## Calculated extinction coefficient at 589 nm and refractive index at 193 nm for crystals that contain silver

The table below gives the extinction coefficient at 589 nm and refractive index at 193 nm of 6 crystals that contain silver, calculated with SCAN+rVV10 in VASP. Structural relaxation was carried out separately, with r2SCAN, before the present calculations were run. Mean atomic masses are included for reference. They are fixed by the composition and do not come from the calculations.

| crystal | extinction coefficient at 589 nm | refractive index at 193 nm | mean atomic mass (u) |
|---|---|---|---|
| CaAg2SiS4 (I222) | 0.035 | 2.22 | 51.52 |
| CaAgAuSiS4 (C2) | 0.036 | 2.21 | 62.66 |
| Ca2AgAu3Si2S8 (P2) | 0.029 | 2.19 | 68.22 |
| Ca2Ag3AuSi2S8 (P2) | 0.062 | 2.16 | 57.09 |
| GaCd2AgO4 (I-42m) | 0.440 | 1.93 | 58.30 |
| GaCd2AgO4 (Ama2) | 0.401 | 1.86 | 58.30 |

In terms of extinction coefficient at 589 nm, GaCd2AgO4 (I-42m) (0.440) and Ca2AgAu3Si2S8 (0.029) mark the two ends of the range. Crystals with a higher refractive index at 193 nm tend, on the whole, to have a lower extinction coefficient at 589 nm. CaAg2SiS4 and Ca2AgAu3Si2S8 illustrate an exception: the refractive index at 193 nm of CaAg2SiS4 (2.22) is higher than that of Ca2AgAu3Si2S8 (2.19), but the extinction coefficient at 589 nm of CaAg2SiS4 (0.035) is higher than that of Ca2AgAu3Si2S8 (0.029).